A comparison of densities of states near the Fermi level for crystals that contain molybdenum

For this report, the densities of states near the Fermi level of 8 crystals that contain molybdenum were calculated with r2SCAN+rVV10 using VASP, and the results are collected in the following table. Before these calculations, the structures of the crystals had been relaxed with a different method, PBE+D3(BJ). The column for mean atomic mass follows from the formula alone and is therefore not a calculated result.

```
crystal,DOS within 0.2 eV of the Fermi level (states/eV per atom),mean atomic mass (u)
WMoP2Br2 (P-6m2),0.925,83.6
WMoP2Cl2 (P-6m2),0.640,68.8
TaMoP2Cl2 (P-6m2),0.626,68.3
WMoP2I2 (P-6m2),0.553,99.3
TiMoS4 (Cm),0.520,45.3
TiMoS4 (Pm),0.519,45.3
TaMoSe4 (P-6m2),0.413,98.8
MoSnTeS3 (P3m1),0.389,73.1
```

Comparing the mean atomic mass with the density of states near the Fermi level, no clear relation between the two can be seen for these crystals.